We ran PBE calculations in CP2K 2026.2 for 12 crystals that contain lead, and the table gives their minimum optical phonon frequency, formation energy and volume per atom.

| crystal | structure | min. optical phonon at Γ (cm⁻¹) | formation energy (eV/atom) | volume per atom (Å³) |
|---|---|---|---|---|
| Ca2PbCl6 | P-3m1 | 45.6 | −2.024 | 27.2 |
| TiPbSeO2 | P4/mmm | −386.9 | −1.577 | 17.0 |
| BaPbSO | R3m | 41.3 | −1.517 | 25.5 |
| TiPbTeO2 | P4/mmm | −448.8 | −1.249 | 19.1 |
| Cs2SnPbI6 | P4/mmm | −58.3 | −1.140 | 52.2 |
| PbO2 | rutile | −40.9 | −0.798 | 14.9 |
| CaCu2PbSe4 | P4/mmm | 30.7 | −0.549 | 24.3 |
| Pb2TeSe | P-4m2 | 15.4 | −0.294 | 45.3 |
| HgPbS2 | R-3m | 26.7 | −0.239 | 24.3 |
| GaPb4 | I4/mmm | −78.4 | 0.021 | 29.7 |
| Pb4P | I4/mmm | 15.3 | 0.112 | 29.3 |
| Al2Pb | antifluorite | 148.7 | 0.478 | 27.8 |

We see no clear relation between the volume per atom and the minimum optical phonon frequency here. For the 4 crystals that contain oxygen, the mean minimum optical phonon frequency is −208.8 cm⁻¹. For all other crystals it is 18.2 cm⁻¹.

PBE typically overestimates volumes slightly, so the densities it gives are slightly too low. One point on the frequencies listed: a negative number marks an imaginary frequency, and that means the crystal is not stable in the structure shown.